# Point defects in crystals that contain tantalum: change in volume per atom, density of states near the Fermi level, distance to the site's neighbours and substitution energy

Here are 9 point defects in crystals that contain tantalum. The change in volume per atom, density of states near the Fermi level, distance to the site's neighbours and substitution energy in each row come from PBEsol calculations run in the unnamed code.

| crystal | crystal structure | defect | change in volume (%) | DOS within 0.4 eV of the Fermi level (states/eV per atom) | mean distance to neighbours (Å) | substitution energy (eV) |
|---|---|---|---|---|---|---|
| ZrTa2C3 | P-3m1 | V-doped, cell of 24 atoms | -2.4 | 0.343 | 2.22 | 1.72 |
| TaVC2 | R-3m | Pb-doped, cell of 28 atoms | 3.0 | 0.410 | 2.31 | 8.46 |
| TiTaCN | R3m | S-doped, cell of 28 atoms | 3.3 | 0.382 | 2.40 | 1.27 |
| TaAgS3 | Cmcm | Mo-doped, cell of 30 atoms | -0.8 | 0.148 | 2.52 | 1.75 |
| TaW2Si6 | C2/m | V-doped, cell of 45 atoms | -0.8 | 0.236 | 2.59 | -0.01 |
| Ta2RuW | P4/mmm | Mo-doped, cell of 32 atoms | -0.3 | 0.568 | 2.74 | 0.88 |
| TaGe2 | P6_222 | In-doped, cell of 27 atoms | 1.5 | 0.321 | 2.84 | 0.96 |
| TiTaSi4 | F222 | Zr-doped, cell of 36 atoms | 1.3 | 0.271 | 2.87 | 0.17 |
| Ta3Au | Pm-3n | V-doped, cell of 32 atoms | -0.7 | 1.100 | 2.98 | 0.04 |

Crystals with a larger distance to the site's neighbours mostly have a lower substitution energy. Compare In-doped TaGe2 and V-doped TaW2Si6. The distance to the site's neighbours of In-doped TaGe2 is larger, 2.84 Å against 2.59 Å, but its substitution energy is higher: 0.96 eV against -0.01 eV. The substitution energy ranges from -0.01 eV for V-doped TaW2Si6 up to 8.46 eV for Pb-doped TaVC2. The 3 crystals that contain carbon have a mean substitution energy of 3.82 eV. The others average 0.63 eV.

Defect energies refer to neutral defects, with atoms exchanged against the pure elements.